### Mean nearest-neighbour distances of crystals of three elements

Tabulated are calculated mean nearest-neighbour distances (LDA, VASP) for 8 crystals of three elements. Mean atomic masses derive from the chemical formulas, not from the calculations.

```
crystal	structure	mean nearest-neighbour distance (Å)	mean atomic mass (u)
NbAlMo2	P4/mmm	2.6922	77.9
SrNbO3	cubic perovskite	2.1597	45.7
LaSc3B	Pm-3m	2.5681	56.9
Sc2GeTe4	Cccm	2.8623	96.1
KMo3S3	P6_3/m	2.5691	60.4
RuAsO3	R3m	1.8854	44.8
YAl3N4	Pm-3m	2.1618	28.2
CuAgS	Cmcm	2.2815	67.8
```

Crystals with a larger mean nearest-neighbour distance mostly have a higher mean atomic mass as well. The trend does not hold for LaSc3B and CuAgS: with a larger mean nearest-neighbour distance (2.5681 Å against 2.2815 Å), LaSc3B has a lower mean atomic mass (56.9 u against 67.8 u). Sc2GeTe4 has the largest mean nearest-neighbour distance (2.8623 Å), RuAsO3 the smallest (1.8854 Å).